# Mean nearest-neighbour distance and density for a set of crystals that contain antimony

The mean nearest-neighbour distance and density given here for 15 crystals that contain antimony are calculated values, obtained with SevenNet-l3i5+D3(BJ) in SevenNet. The mean atomic mass is not a result of the calculations but follows from the chemical formula.

```
crystal,mean nearest-neighbour distance (Å),mean atomic mass (u),density (g/cm³)
Sc3SbO6 (R3),2.0945,35,4.7
Y3SbO6 (R3),2.2318,48,5.4
Ta3SbN4O4 (Cm),1.9508,65,7.9
Sb2S3 (Pnma),2.5513,68,4.8
GaB2Sb3 (Cc),2.3344,76,6.0
BiSb3S6 (R3m),2.7134,77,5.4
VSbBr8 (P2),2.4888,81,4.4
BiSbBr2O2 (Imma),2.5368,87,7.1
YNiSb (half-Heusler),2.7235,90,7.2
GaInSbAs (Pmm2),2.6152,95,5.5
BiSb3Se6 (R3m),2.8524,105,6.6
Bi2Sb2Te2SeS3 (Cm),2.7258,109,6.8
Sb2Te2Se (C2/m),2.9325,116,6.5
BiSb5Te7Se2 (Cm),2.9760,125,6.7
Bi2Sb2Te5S (P1),2.9398,133,7.1
```

Values of mean nearest-neighbour distance extend from 1.9508 Å, calculated for Ta3SbN4O4, up to 2.9760 Å, calculated for BiSb5Te7Se2. In most cases, the mean atomic mass is higher where the mean nearest-neighbour distance is larger. The tendency is not followed by Sb2S3 and VSbBr8. Although the mean nearest-neighbour distance of Sb2S3 is larger (2.5513 Å against 2.4888 Å), its mean atomic mass is lower than that of VSbBr8 (68 u against 81 u).